The table below holds the minimum direct gap, mean nearest-neighbour distance and electron affinity of 11 films that contain oxygen, obtained from r2SCAN+D3(BJ) calculations performed in the unnamed code.

| crystal | crystal structure | film | minimum direct gap (eV) | mean nearest-neighbour distance (Å) | electron affinity (eV) |
|---|---|---|---|---|---|
| Na2Be2O3(001) | P2_1/c | 12.3 Å | 3.750 | 1.77 | 1.16 |
| KLaHf2O6(100) | I-42m | 5.7 Å | 4.357 | 2.10 | 1.32 |
| BeO(101) | P4_2/mnm | 4.6 Å | 5.996 | 1.52 | 1.46 |
| ScTaO4(010) | P2/c | 5.7 Å | 4.601 | 1.91 | 2.96 |
| CO2(001) | P4_12_12 | 8.5 Å | 6.463 | 1.32 | 3.10 |
| BaBiClO2(100) | Cmcm | 5.8 Å | 3.133 | 2.42 | 3.33 |
| ScInCu2O4(11-20) | P-3m1 | 8.1 Å | 0.800 | 1.88 | 3.56 |
| ScInCdO4(11-20) | R3m | 8.5 Å | 2.054 | 2.08 | 3.62 |
| ZnO(110) | P4_2/mnm | 13.7 Å | 1.434 | 1.91 | 4.64 |
| LiSbO3(11-20) | R-3 | 5.2 Å | 2.624 | 1.93 | 4.70 |
| ZnGeO3(10-11) | R-3 | 16.5 Å | 2.477 | 1.85 | 4.83 |

In most cases, the electron affinity is smaller where the minimum direct gap is larger. The trend does not hold for CO2(001) and Na2Be2O3(001). Although the minimum direct gap of CO2(001) is larger (6.463 eV versus 3.750 eV), its electron affinity, 3.10 eV, is larger than that of Na2Be2O3(001), 1.16 eV. At the extremes of minimum direct gap lie CO2(001), with 6.463 eV, and ScInCu2O4(11-20), with 0.800 eV.